**The defect formation energy and maximum shift of a host atom of boron interstitials from calculations**

Below, the table shows the defect formation energy and maximum shift of a host atom of 14 boron interstitials, as we calculate them with MACE-MPA-0 in MACE.

| crystal | crystal structure | defect | defect formation energy (eV) | max. shift of a host atom (Å) |
|---|---|---|---|---|
| VIr | P4/mmm | B interstitial, +0.75% biaxial strain in the (001) plane, cell of 33 atoms | 0.8 | 0.204 |
| BaPd2As2 | I4/mmm | B interstitial, cell of 26 atoms | 1.7 | 0.554 |
| NbB2 | P6/mmm | B interstitial, cell of 25 atoms | 6.4 | 0.737 |
| TiSi2 | Fddd | B interstitial, cell of 37 atoms | 0.7 | 0.283 |
| Sc2AlSi2 | P4/mbm | B interstitial, cell of 31 atoms | 0.5 | 0.106 |
| Co3W | P6_3/mmc | B interstitial, cell of 25 atoms | 0.8 | 0.113 |
| Li11Mg | P-6m2 | B interstitial, cell of 49 atoms | 1.6 | 0.143 |
| Ti6NO | P-31c | B interstitial, cell of 65 atoms | -0.5 | 0.038 |
| Ba3N | P6_3/mcm | B interstitial, cell of 25 atoms | 0.1 | 0.641 |
| Ti2AlCu | P4/mmm | B interstitial, cell of 33 atoms | 0.0 | 0.152 |
| Nb2C | Pnma | B interstitial, cell of 25 atoms | -0.5 | 0.072 |
| Na3BN2 | P2_1/c | B interstitial, cell of 25 atoms | 1.9 | 1.044 |
| LaPtBi | half-Heusler | B interstitial, cell of 25 atoms | 2.9 | 0.248 |
| ZrBe5 | P6/mmm | B interstitial, cell of 55 atoms | 1.9 | 0.778 |

As a rule, the table shows a higher defect formation energy for crystals whose maximum shift of a host atom is larger. The trend breaks for the B interstitial in Ba3N and the B interstitial in Li11Mg. Although the maximum shift of a host atom of the B interstitial in Ba3N is larger (0.641 Å, compared with 0.143 Å for the B interstitial in Li11Mg), the defect formation energy of the B interstitial in Ba3N is lower (0.1 eV, compared with 1.6 eV). At 1.044 Å, the maximum shift of a host atom of the B interstitial in Na3BN2 is the largest maximum shift of a host atom in the table. The smallest maximum shift of a host atom belongs to the B interstitial in Ti6NO, with 0.038 Å.

The defect energies assume neutral defects and atoms exchanged with the pure elements.